# Calculated density, mean nearest-neighbour distance and formation energy of crystals that contain antimony

I computed the density, mean nearest-neighbour distance and formation energy of 10 crystals that contain antimony at the r2SCAN level with GPAW, and the table below summarizes the values. The mean atomic mass in the table is not a result of the calculations but follows directly from the chemical formula. I should add that these results say nothing about whether each crystal can actually be made. Some have not been made and exist only on paper.

```
crystal            density (g/cm³)  mean nearest-neighbour distance (Å)  mean atomic mass (u)  formation energy (eV/atom)
LiLuRhSb (F-43m)               9.6                                2.835                 101.6                       -0.90
LiSbS2 (P4/mmm)                4.0                                2.631                  48.2                       -0.72
Al2GaSb2As (P3m1)              4.5                                2.560                  73.7                       -0.35
In4Sb3P (Pmm2)                 5.5                                2.698                 106.9                       -0.26
TlCdSbS (R3m)                  6.2                                2.687                 117.7                       -0.25
Zn2SbBr (R-3m)                 5.9                                2.795                  83.1                       -0.22
AlGaInBiSb4 (I-4)              5.5                                2.750                 113.4                       -0.05
GaSb (I-4m2)                   6.8                                2.838                  95.7                        0.06
BiSb (rock salt)               8.6                                3.175                 165.4                        0.06
InAuPdSb (F-43m)              11.0                                2.984                 135.0                        0.10
```

I obtain the largest mean nearest-neighbour distance for BiSb, with 3.175 Å, and the smallest for Al2GaSb2As, with 2.560 Å. The mean nearest-neighbour distance and the density mostly rise together in this table: a larger mean nearest-neighbour distance usually goes with a higher density. For AlGaInBiSb4 and TlCdSbS, the trend is reversed: AlGaInBiSb4 has the larger mean nearest-neighbour distance of the two (2.750 Å and 2.687 Å), but the density of AlGaInBiSb4 (5.5 g/cm³) is lower than that of TlCdSbS (6.2 g/cm³).